These are my PET-OMat-S results from UPET for 20 crystals of the CdI2 type, listing the lattice parameter c and density of each.

| crystal | c (Å) | density (g/cm³) |
|---|---|---|
| Na2F | 5.98 | 1.77 |
| SrSi2 | 5.18 | 3.37 |
| Mg2Co | 6.80 | 3.49 |
| ZnAl2 | 6.83 | 4.11 |
| Al2Cu | 6.22 | 4.44 |
| Al2Ni | 6.07 | 4.52 |
| CdSi2 | 4.98 | 4.58 |
| Ti2O | 4.79 | 5.02 |
| LiCu2 | 6.37 | 6.09 |
| LaGe2 | 4.35 | 6.44 |
| Nb2Si | 5.58 | 6.65 |
| Ga2Cu | 6.03 | 7.15 |
| LiAg2 | 6.86 | 7.30 |
| In2Cu | 6.57 | 7.71 |
| Nb2Ge | 5.79 | 7.74 |
| FeCo2 | 6.15 | 8.61 |
| Nb2W | 2.83 | 11.72 |
| LiAu2 | 6.88 | 13.45 |
| NbW2 | 2.79 | 15.21 |
| Ta2W | 2.86 | 17.29 |

Of all the entries, Ta2W comes out with the highest density (17.29 g/cm³), while the lowest density belongs to Na2F (1.77 g/cm³). The lattice parameter c tells you little about the density in this table. I don't see a consistent pattern. The lattice parameter c of ZnAl2 (6.83 Å) is very close to that of LiAu2 (6.88 Å). Their density is not: I get 4.11 g/cm³ and 13.45 g/cm³. Replacing one element by the next one down its group (Al2Cu 4.44 g/cm³, Ga2Cu 7.15 g/cm³, In2Cu 7.71 g/cm³) raises the density every time.